# Table of maximum zone-centre phonon frequency without LO shift, minimum optical phonon frequency and volume per atom for crystals that contain arsenic

The following table reports calculated maximum zone-centre phonon frequency without LO shift, minimum optical phonon frequency and volume per atom for 9 crystals that contain arsenic. The calculations were made with PBE, and CP2K 2026.2 was used throughout. The values of mean atomic mass are taken from the formula of each crystal and were not calculated.

```
crystal   structure  max. phonon at Γ, no LO shift (cm⁻¹)  min. optical phonon at Γ (cm⁻¹)  mean atomic mass (u)  volume per atom (Å³)
GaInAsN        Pmm2                                 430.5                             59.8                 68.37                 19.66
AlInAsP      Pmn2_1                                 394.1                             42.9                 61.92                 24.91
Al3SbAs2      I-4m2                                 360.0                             72.8                 58.76                 25.76
Al3BiAs2       P3m1                                 346.5                             42.8                 73.30                 26.74
Al3SbAs2       Imm2                                 344.2                             76.6                 58.76                 25.75
In4As3P        Amm2                                 282.6                             44.3                 89.38                 29.10
GaIn2As3       P3m1                                 260.4                             36.9                 87.35                 27.89
TaAsSe4        Cmmm                                 225.0                            −95.7                 95.29                 25.43
Sr4As3        I-43d                                 146.0                             56.9                 82.18                 31.21
```

Taken as a whole, the table shows a lower maximum zone-centre phonon frequency without LO shift for crystals whose volume per atom is larger. An exception is found in Al3BiAs2 and TaAsSe4. The volume per atom of Al3BiAs2 is larger (26.74 Å³ against 25.43 Å³), but its maximum zone-centre phonon frequency without LO shift, at 346.5 cm⁻¹, is higher than that of TaAsSe4, at 225.0 cm⁻¹. The volume per atom ranges from 19.66 Å³ for GaInAsN to 31.21 Å³ for Sr4As3. A similar volume per atom, 25.75 Å³ for Al3SbAs2 (Imm2) and 25.43 Å³ for TaAsSe4, is accompanied here by a distinct difference in maximum zone-centre phonon frequency without LO shift, 344.2 cm⁻¹ as compared with 225.0 cm⁻¹.

By convention, an imaginary phonon frequency is reported in the table as a negative value. A structure that shows one is not stable in this form.